For 9 crystals of space group P31m we calculated the band gap and volume per atom with r2SCAN+D3(BJ), using the unnamed code, and the results are collected in the following table. The column with the mean atomic mass needs no calculation, since the formula fixes it. Calculations of this kind do not show whether all of these crystals can actually be made, and some of them exist only on paper.

```
crystal        mean atomic mass (u)  band gap (eV)  volume per atom (Å³)
Ga6AsN5                          47          1.498                  12.7
B6SbP5                           28          1.183                  12.4
B6Sb5P                           59          0.936                  16.6
Al5GaTl6Se9S3                    93          0.935                  26.9
In6SbAs2P3                       88          0.338                  27.7
In6AsN5                          69          0.000                  17.1
Zn6Bi3BrCl2                      98          0.000                  28.8
Pt6Te6SeS5                      121          0.000                  21.2
Zn6As3BrCl2                      64          0.000                  23.9
```

As a rule of thumb for this table, the mean atomic mass is higher in crystals whose volume per atom is larger. Not every pair fits. In6SbAs2P3 has a volume per atom of 27.7 Å³ and Pt6Te6SeS5 one of 21.2 Å³, so the volume per atom of In6SbAs2P3 is larger, but the mean atomic mass of In6SbAs2P3 is lower: 88 u, compared with 121 u for Pt6Te6SeS5. The volume per atom spans from 12.4 Å³ for B6SbP5 to 28.8 Å³ for Zn6Bi3BrCl2.